### Computed mean nearest-neighbour distance, density and formation energy for crystals of the CsCl type

We report here the mean nearest-neighbour distance, density and formation energy of 11 crystals of the CsCl type, as calculated at the PET-MAD-S 1.6 level in UPET.

```
crystal  mean nearest-neighbour distance (Å)  density (g/cm³)  formation energy (eV/atom)
TlBr                                    3.47              7.3                      -1.085
TlBi                                    3.42             11.1                       0.113
ThPb                                    3.39             12.1                      -0.427
GaPb                                    3.21              9.0                       0.186
InSe                                    3.12              6.9                      -0.212
ScCd                                    3.06              5.9                      -0.331
AgSn                                    3.06              8.6                       0.205
NaSi                                    2.98              2.1                       0.464
NaS                                     2.91              2.4                      -0.615
ScGa                                    2.89              5.1                      -0.617
TiV                                     2.70              5.4                       0.139
```

The density and the mean nearest-neighbour distance broadly increase together across the table. The comparison of TiV with NaSi runs counter to this trend. Although TiV has the higher density of the two (5.4 g/cm³ against 2.1 g/cm³), its mean nearest-neighbour distance is smaller (2.70 Å against 2.98 Å).